Using CP2K with PBE, the effective hole mass, effective electron mass, ionisation energy and mean nearest-neighbour distance were calculated for 7 sheets that contain sulfur, and the table below gives the values.

```
crystal      hole mass (mₑ)  electron mass (mₑ)  ionisation energy (eV)  mean nearest-neighbour distance (Å)
WSeS                  0.435                 0.3                   5.325                               2.4640
BiSb3Te4SeS           0.556                 0.1                   5.165                               2.9888
Bi4Sb2S9              1.227                 0.2                   6.324                               2.7569
ReMoS4                1.044                 1.2                   4.541                               2.3927
Sn2SeS                0.277                 0.2                   4.507                               2.6727
Zr3Se5S               0.193                 0.4                   5.797                               2.6418
PtSnSe3S              0.448                 0.5                   5.486                               2.5305
```

No clear relation between mean nearest-neighbour distance and ionisation energy appears in this table. With 6.324 eV, Bi4Sb2S9 shows the highest ionisation energy of the set, whereas Sn2SeS, at 4.507 eV, shows the lowest ionisation energy.